**Table of mean nearest-neighbour distance and ionisation energy for films that contain gallium**

Calculations with PBEsol in VASP gave the mean nearest-neighbour distance and ionisation energy listed here for 8 films that contain gallium.

| crystal | crystal structure | film | mean nearest-neighbour distance (Å) | ionisation energy (eV) |
|---|---|---|---|---|
| Ga2AsN(010) | Cm | 5.3 Å | 2.0238 | 5.4 |
| Al3Ga2P5(010) | Cm | 3.9 Å | 2.2877 | 5.9 |
| Al2Ga2InP5(11-20) | R3m | 3.9 Å | 2.3124 | 5.7 |
| GaP(110) | zinc blende | 15.4 Å | 2.3390 | 5.3 |
| Ga2AsP(11-20) | R3m | 7.8 Å | 2.3590 | 5.1 |
| Ga3AsP2(010) | Cm | 17.5 Å | 2.3596 | 5.1 |
| GaInAs2(11-20) | R3m | 4.2 Å | 2.4548 | 5.2 |
| Ga2InSb2P(100) | I-4m2 | 4.3 Å | 2.4928 | 4.5 |

Where the ionisation energy is higher, the mean nearest-neighbour distance is mostly smaller. Compare GaInAs2(11-20) and Ga2AsP(11-20): the ionisation energy is 5.2 eV for GaInAs2(11-20) and 5.1 eV for Ga2AsP(11-20), while the mean nearest-neighbour distance is 2.4548 Å and 2.3590 Å. So the crystal with the higher ionisation energy here has the larger mean nearest-neighbour distance.